### Surface energy, mean nearest-neighbour distance, work function and density of states near the Fermi level of films that contain tungsten

The surface energy, mean nearest-neighbour distance, work function and density of states near the Fermi level shown for the following 8 films that contain tungsten were obtained by calculation, with PBEsol as the method and the unnamed code as the code.

```
crystal,crystal structure,film,surface energy (J/m²),mean nearest-neighbour distance (Å),work function (eV),DOS within 0.2 eV of the Fermi level (states/eV per atom)
ThWB4(010),Cmmm,9.6 Å,2.6,2.03,3.18,0.43
WMo8(101),I4/mmm,8.9 Å,3.6,2.61,3.98,0.92
TaWC(11-20),P3m1,7.7 Å,3.8,2.09,4.02,0.72
Al4CuW(110),Cmme,9.0 Å,1.5,2.51,4.29,0.50
WSiC2(11-20),P6_3mc,4.6 Å,2.0,1.86,4.68,0.24
WMo(100),C2/m,13.3 Å,3.3,2.67,4.73,0.70
VW3(010),Cmmm,8.9 Å,3.5,2.63,4.88,0.78
Ir3W(10-11),P6_3/mmc,12.9 Å,3.7,2.64,5.00,0.80
```

The highest density of states near the Fermi level in the table belongs to WMo8(101), at 0.92 states/eV per atom, and the lowest to WSiC2(11-20), at 0.24 states/eV per atom. Crystals with a higher surface energy tend to have a higher density of states near the Fermi level as well. The trend does not hold for TaWC(11-20) and WMo8(101). Although TaWC(11-20) has a higher surface energy (3.8 J/m² versus 3.6 J/m²), its density of states near the Fermi level is lower, at 0.72 states/eV per atom compared with 0.92 states/eV per atom.